Calculated volume per atom, isotopically pure lattice thermal conductivity at 300 K and lattice parameter c for crystals of space group Pmn2_1

Calculated values of the volume per atom, isotopically pure lattice thermal conductivity at 300 K and lattice parameter c for 8 crystals of space group Pmn2_1 are collected in the table. The calculations used PBEsol in the unnamed code.

| crystal | volume per atom (Å³) | lattice thermal conductivity at 300 K, single isotopes (W/(m K)) | c (Å) |
|---|---|---|---|
| GaAlN2 | 10.916 | 136 | 5.093 |
| InAlN2 | 12.727 | 64 | 5.289 |
| GaAlP2 | 20.293 | 42 | 6.332 |
| GaAlAs2 | 22.749 | 30 | 6.580 |
| ZnHgSe2 | 25.347 | 2 | 5.887 |
| Ga2SbAs | 25.502 | 17 | 5.861 |
| GaAlSb2 | 28.831 | 27 | 7.122 |
| ZnCdTe2 | 30.883 | 5 | 7.253 |

Of all the crystals listed, GaAlN2 has the highest isotopically pure lattice thermal conductivity at 300 K (136 W/(m K)) and ZnHgSe2 the lowest (2 W/(m K)). In most cases, a crystal with a higher isotopically pure lattice thermal conductivity at 300 K has a smaller volume per atom.

GaAlSb2 goes against this tendency. Its isotopically pure lattice thermal conductivity at 300 K is higher than that of ZnHgSe2 (27 W/(m K) against 2 W/(m K)), yet its volume per atom, 28.831 Å³, is larger than the 25.347 Å³ of ZnHgSe2. Averaged over the 5 crystals that contain aluminium, the isotopically pure lattice thermal conductivity at 300 K is 60 W/(m K), compared with 8 W/(m K) for the rest.